# Table of calculated density, elastic constant C12, elastic constant C11 and elastic constant C13: crystals of space group P3m1 that contain selenium

The table lists the density, elastic constant C12, elastic constant C11 and elastic constant C13 of 16 crystals of space group P3m1 that contain selenium, calculated with Stillinger-Weber in LAMMPS. These results do not establish that every crystal listed can be synthesised. Some are known only as calculated structures.

| crystal | density (g/cm³) | C12 (GPa) | C11 (GPa) | C13 (GPa) |
|---|---|---|---|---|
| Hg8Te4SeS3 | 8.07 | 39.37 | 68.82 | 37.47 |
| Cd4Te2SeS | 5.66 | 31.86 | 81.21 | 29.36 |
| Zn3Cd3Te5Se | 5.77 | 37.22 | 81.48 | 33.15 |
| Hg6Se5S | 8.17 | 42.42 | 81.89 | 38.22 |
| Cd6TeSe5 | 5.78 | 32.54 | 88.36 | 29.58 |
| Zn6Te5Se | 5.61 | 44.40 | 91.88 | 40.58 |
| Cd8TeSe4S3 | 5.47 | 34.38 | 99.93 | 29.91 |
| ZnHgSe2 | 6.96 | 47.17 | 100.12 | 38.66 |
| ZnCdHgSe3 | 6.54 | 42.28 | 100.68 | 35.83 |
| ZnCd7Se8 | 5.71 | 36.22 | 101.00 | 30.83 |
| ZnCd2Se3 | 5.63 | 39.79 | 107.88 | 32.85 |
| Cd3HgSeS3 | 5.78 | 38.78 | 108.60 | 34.84 |
| Zn5HgSe2S4 | 5.20 | 60.69 | 119.95 | 59.67 |
| ZnCd3SeS3 | 4.93 | 38.41 | 120.31 | 34.70 |
| Zn4SeS3 | 4.40 | 64.04 | 120.33 | 63.23 |
| Zn6Te2Se3S | 5.22 | 70.75 | 152.22 | 51.41 |

Crystals with a higher elastic constant C11 mostly have a lower density. ZnHgSe2 departs from this tendency: its elastic constant C11 is higher than that of Cd4Te2SeS (100.12 GPa against 81.21 GPa), yet its density is higher (6.96 g/cm³ against 5.66 g/cm³).